### Table: mean nearest-neighbour distance and density for crystals of space group C2/m

Below are calculated mean nearest-neighbour distance and density for 20 crystals of space group C2/m. The method throughout is CHGNet 0.3.0+D3(BJ), and the code is the chgnet package. The mean atomic mass column is taken from the formula, not from any of the runs.

| crystal | mean nearest-neighbour distance (Å) | density (g/cm³) | mean atomic mass (u) |
|---|---|---|---|
| W2SeS3 | 2.4288 | 8.239 | 90.5 |
| Ta2ZnO6 | 1.8859 | 7.830 | 58.1 |
| As2Te3 | 2.7902 | 6.636 | 106.5 |
| GeSn3O8 | 1.9795 | 6.612 | 46.4 |
| Sc3GaIn2N6 | 2.1776 | 6.292 | 43.2 |
| GeSn2Se6 | 2.6541 | 6.100 | 87.1 |
| HfTiO4 | 1.9085 | 6.079 | 48.4 |
| Sc3AlIn2N6 | 2.1486 | 5.904 | 39.6 |
| Sc2InN3 | 2.2344 | 5.900 | 41.1 |
| ScInO3 | 2.0585 | 5.405 | 41.6 |
| ZrHfS4 | 2.5395 | 4.934 | 66.3 |
| AlGaO3 | 1.8102 | 4.712 | 28.9 |
| CaCdBr4 | 2.8092 | 4.180 | 78.7 |
| Sc2Ge2O7 | 1.8148 | 4.154 | 31.6 |
| LiNbO3 | 2.0051 | 4.115 | 29.6 |
| Al2O3 | 1.7917 | 3.586 | 20.4 |
| Sc2Si2O7 | 1.7154 | 3.366 | 23.5 |
| RuC3Br2O3 | 1.5491 | 3.302 | 38.3 |
| MgZnCl4 | 2.4821 | 2.947 | 38.6 |
| Al2S3 | 2.2732 | 2.731 | 30.0 |

Where the mean atomic mass is higher, the mean nearest-neighbour distance is usually larger too. An exception to watch for is Ta2ZnO6. Its mean atomic mass of 58.1 u is above the 30.0 u of Al2S3, and still its mean nearest-neighbour distance (1.8859 Å) is smaller than that of Al2S3 (2.2732 Å). No crystal in the table has a mean nearest-neighbour distance above that of CaCdBr4 (2.8092 Å) or below that of RuC3Br2O3 (1.5491 Å). Although RuC3Br2O3 and MgZnCl4 are close in mean atomic mass (38.3 u and 38.6 u), they are well apart in mean nearest-neighbour distance (1.5491 Å and 2.4821 Å).